**Sheets that contain tellurium, calculated energy above the bulk and density of states near the Fermi level**

Listed here are 12 sheets that contain tellurium with their energy above the bulk and density of states near the Fermi level. I obtained every value from PBE+D3(BJ) calculations run in Quantum ESPRESSO.

| crystal | form | energy above the bulk (J/m²) | DOS within 0.2 eV of the Fermi level (states/eV per atom) |
|---|---|---|---|
| La2TeI2 | 2 layers | 0.261 | 0.47 |
| SiTe2 | 5 layers | 0.461 | 0.47 |
| In2Te3 | single layer | 0.556 | 0.40 |
| Ge2P2Te | single layer | 0.658 | 0.37 |
| CuTe | 3 layers | 0.701 | 0.37 |
| SnTeS | 3 layers | 0.435 | 0.36 |
| CdGe2SnTe2 | 2 layers | 0.673 | 0.35 |
| ZnSiGe2Te2 | 2 layers | 0.672 | 0.28 |
| In3Te4 | 2 layers | 0.470 | 0.22 |
| As2TeC2 | 2 layers | 0.660 | 0.22 |
| Sn2TeSeS2 | 2 layers | 0.388 | 0.14 |
| Tl2GePbTe2 | 2 layers | 0.400 | 0.13 |

Sorting by energy above the bulk does not bring the density of states near the Fermi level into any clear order. Although the energy above the bulk of SiTe2 (0.461 J/m²) is close to that of In3Te4 (0.470 J/m²), their values of density of states near the Fermi level, 0.47 states/eV per atom and 0.22 states/eV per atom, are well separated.